## Effective hole mass, formation energy, effective electron mass and minimum direct gap of crystals of space group P4/nmm that contain fluorine

The table lists effective hole mass, formation energy, effective electron mass and minimum direct gap for 15 crystals of space group P4/nmm that contain fluorine. All values were calculated at the PBEsol level with VASP 6.6.1.

| crystal | hole mass (mₑ) | formation energy (eV/atom) | electron mass (mₑ) | minimum direct gap (eV) |
|---|---|---|---|---|
| SrCdSbF | 0.285 | −1.77 | 0.200 | 0.699 |
| SrCdAsF | 0.296 | −1.85 | 0.162 | 0.938 |
| SrZnAsF | 0.338 | −1.91 | 0.222 | 0.675 |
| SrCdBiF | 0.348 | −1.70 | 0.070 | 0.412 |
| BaCdAsF | 0.350 | −1.89 | 0.245 | 0.891 |
| BaAuTeF | 0.364 | −1.90 | 0.347 | 0.616 |
| SrAgTeF | 0.415 | −1.95 | 0.209 | 1.327 |
| SrZnPF | 0.422 | −1.93 | 0.247 | 0.801 |
| BaCdPF | 0.436 | −1.83 | 0.273 | 1.047 |
| BaCuTeF | 0.474 | −1.95 | 0.328 | 0.858 |
| BaAuSF | 0.621 | −1.94 | 0.303 | 0.506 |
| BaLiTeF | 0.625 | −2.35 | 0.486 | 2.550 |
| SrAgSF | 0.738 | −2.07 | 0.315 | 1.220 |
| BaCuSF | 0.874 | −2.11 | 0.495 | 1.504 |
| SrCdF4 | 2.457 | −3.05 | 0.573 | 3.822 |

In most cases, the larger the effective hole mass, the larger the effective electron mass. BaCdPF and BaAuTeF do not follow this tendency. The effective hole mass of BaCdPF is larger (0.436 mₑ vs. 0.364 mₑ), yet its effective electron mass is smaller than that of BaAuTeF (0.273 mₑ vs. 0.347 mₑ). Likewise, SrCdBiF (effective hole mass 0.348 mₑ, effective electron mass 0.070 mₑ) and SrCdSbF (effective hole mass 0.285 mₑ, effective electron mass 0.200 mₑ) do not follow the tendency: SrCdBiF has the larger effective hole mass, but its effective electron mass is smaller. For SrCdAsF 0.162 mₑ, SrCdSbF 0.200 mₑ, SrCdBiF 0.070 mₑ, where only one element changes down its group, effective electron mass does not move in one direction throughout.

Not all of these crystals are necessarily makeable. The calculations do not address this, and some crystals exist only on paper.